**Crystals that contain rubidium: volume per atom and net spin moment per atom**

For 9 crystals that contain rubidium we ran PBE calculations in VASP. The table shows the resulting volume per atom and net spin moment per atom. We list the mean atomic mass for reference. It is obtained from the formula alone.

```
crystal	structure	volume per atom (Å³)	net moment per atom (μB)	mean atomic mass (u)
Rb4NiBi2	C222_1	44.7	0.00	117
Rb3NiSb4	Cmcm	40.8	0.00	100
RbNi4Sn6	Fddd	20.9	0.00	94
Rb3Fe4Ge16	I4/mmm	20.6	0.16	71
RbKNiAs2	Cmcm	29.0	0.00	67
Rb3CoSi4	Pmmn	31.3	0.17	53
RbIn2MoF6	Fm-3m	20.8	0.30	53
Rb2NiO2	I4/mmm	23.7	0.40	52
Rb2NaFeF6	Fm-3m	16.0	0.50	36
```

If you compare pairs of crystals, the one with the larger net spin moment per atom mostly has the lower mean atomic mass. Compare Rb3Fe4Ge16 with RbKNiAs2: Rb3Fe4Ge16 has a larger net spin moment per atom (0.16 μB versus 0.00 μB), and still its mean atomic mass of 71 u is higher than the 67 u of RbKNiAs2.